For 16 crystals of two elements, the Poisson's ratio, Debye temperature and elastic constant C12 given below were calculated at the CHGNet 0.3.0 level using the chgnet package. Unlike the other columns, the mean atomic mass is determined by the formula alone.

```
crystal              Poisson's ratio  mean atomic mass (u)  elastic Debye temperature (K)  C12 (GPa)
IrSn2 (fluorite)                0.48                143.21                           81.3        102
GaPt3 (Cu3Au type)              0.47                163.74                          123.1        199
HgS (rock salt)                 0.46                116.33                           95.2         58
Pt3Pb (Cu3Au type)              0.44                198.11                          138.5        172
WSi2 (P6_222)                   0.43                 80.00                          197.0        117
AlPt3 (Cu3Au type)              0.43                153.06                          179.2        183
LaAs (rock salt)                0.43                106.92                          149.9         63
CoSi2 (fluorite)                0.43                 38.37                          328.3        146
HfN (rock salt)                 0.41                 96.25                          269.8        210
LaAl2 (cubic Laves)             0.41                 64.29                          188.6         53
Cu3Pd (Cu3Au type)              0.40                 74.26                          254.6        132
PtRu2 (CdI2 type)               0.38                132.41                          290.2        219
AlCo (CsCl type)                0.35                 42.96                          445.2        143
ScP (rock salt)                 0.35                 37.97                          337.8         61
MoO3 (P4/nmm)                   0.28                 35.99                          468.5        123
AlN (rock salt)                 0.24                 20.49                          940.4        169
```

In general, the Poisson's ratio is lower where the Debye temperature is higher, although the trend is not strict. The tendency does not hold for CoSi2 compared with LaAl2. Although the Debye temperature of CoSi2 is higher, 328.3 K as opposed to 188.6 K, its Poisson's ratio of 0.43 is higher than the 0.41 of LaAl2. For the 4 crystals that contain aluminium, the Debye temperature averages 438.3 K. The remaining crystals average 227.8 K.